For 10 crystals of three elements, the Debye temperature and elastic constant C11 were obtained from PBE calculations in the unnamed plane-wave code and are collected in the following table.

| crystal | structure | elastic Debye temperature (K) | C11 (GPa) |
|---|---|---|---|
| Al3InO6 | R3 | 724 | 384.70 |
| GaInO3 | P6_3/mmc | 490 | 258.37 |
| Si4Ge5Sn | I-4m2 | 391 | 138.88 |
| AlInPt5 | P4/mmm | 246 | 240.11 |
| Hf4SeS7 | R3m | 252 | 82.61 |
| TiBeCo2 | Heusler | 594 | 324.06 |
| AlBO3 | R-3c | 1016 | 477.05 |
| Ba3SrO4 | Pm-3m | 316 | 123.32 |
| GaBO3 | R-3c | 725 | 390.59 |
| CrCo2Si | Heusler | 538 | 293.23 |

A higher Debye temperature is generally accompanied by a higher elastic constant C11, although the trend is not strict. A deviation is observed for Ba3SrO4 compared with AlInPt5. Its Debye temperature is higher (316 K against 246 K), but its elastic constant C11 (123.32 GPa) is lower than that of AlInPt5 (240.11 GPa). The highest elastic constant C11 in the table is found for AlBO3 (477.05 GPa), and the lowest for Hf4SeS7 (82.61 GPa).